## Calculated density of states near the Fermi level and change in volume per atom of point defects in crystals that contain carbon

This table contains calculated density of states near the Fermi level and change in volume per atom for 10 point defects in crystals that contain carbon. Method: PBEsol. Program: VASP 6.6.1.

| crystal | crystal structure | defect | DOS within 0.4 eV of the Fermi level (states/eV per atom) | change in volume (%) |
|---|---|---|---|---|
| MoSiC2 | P-4m2 | Ga-doped, cell of 32 atoms | 0.58 | -0.30 |
| TiTa2MoC2 | P3m1 | Nb-doped, cell of 24 atoms | 0.47 | 0.63 |
| Ti4WC5 | R-3m | 25% Ag | 0.45 | 3.31 |
| Hf2SnC | P6_3/mmc | 12.5% N | 0.35 | -0.61 |
| TiTa3C4 | P4/mmm | V-doped, cell of 32 atoms | 0.33 | -0.51 |
| ZrTa3C4 | C2/m | 16.7% W | 0.32 | -0.93 |
| Zr2CN | P4/mmm | 16.7% Hf | 0.25 | -0.73 |
| Hf2Ti2C3N | R3m | 8.33% B | 0.20 | 0.63 |
| Zr2Hf3C5 | R-3m | 20% N | 0.17 | -1.32 |
| In2TeC | R3m | 7.14% Zn | 0.13 | -1.89 |

The highest density of states near the Fermi level in the table belongs to Ga-doped MoSiC2 (0.58 states/eV per atom), the lowest density of states near the Fermi level to In2TeC with 7.14% Zn (0.13 states/eV per atom). Where the change in volume per atom is larger, the density of states near the Fermi level is mostly higher as well.

An exception is Hf2Ti2C3N with 8.33% B: its change in volume per atom is larger than that of Hf2SnC with 12.5% N (0.63 % against -0.61 %), but its density of states near the Fermi level is lower (0.20 states/eV per atom against 0.35 states/eV per atom). Change in volume per atom: 3.31 % (Ti4WC5 with 25% Ag) against -0.30 % (Ga-doped MoSiC2). Density of states near the Fermi level: 0.45 states/eV per atom (Ti4WC5 with 25% Ag) against 0.58 states/eV per atom (Ga-doped MoSiC2). Here too the change in volume per atom of Ti4WC5 with 25% Ag is larger and its density of states near the Fermi level is lower, contrary to the tendency.